Crystals of two elements: volume per atom and maximum zone-centre phonon frequency without LO shift

We calculate the volume per atom and maximum zone-centre phonon frequency without LO shift of 11 crystals of two elements with BLYP, using SIESTA, and collect the results in the table below.

```
crystal             volume per atom (Å³)  max. phonon at Γ, no LO shift (cm⁻¹)
HfC (rock salt)                    12.97                                 389.9
HfTi3 (P4/mmm)                     19.19                                 201.3
ZnO (P4_2/mnm)                     13.17                                 571.7
NbMo (Cmmm)                        17.52                                 220.6
TiZn (CsCl type)                   15.86                                 184.8
WC (WC type)                       10.93                                 569.4
Ti3Ag (Cu3Au type)                 17.77                                 209.3
TaC (WC type)                      12.02                                 461.2
VB2 (P6/mmm)                        8.23                                 866.1
TiRu (CsCl type)                   15.26                                 186.4
V3Si (Pm-3n)                       13.59                                 310.8
```

In most cases, a higher maximum zone-centre phonon frequency without LO shift goes together with a smaller volume per atom. Compare HfTi3 with TiZn: HfTi3 has the higher maximum zone-centre phonon frequency without LO shift, 201.3 cm⁻¹ against 184.8 cm⁻¹, while its volume per atom of 19.19 Å³ is larger than the 15.86 Å³ of TiZn.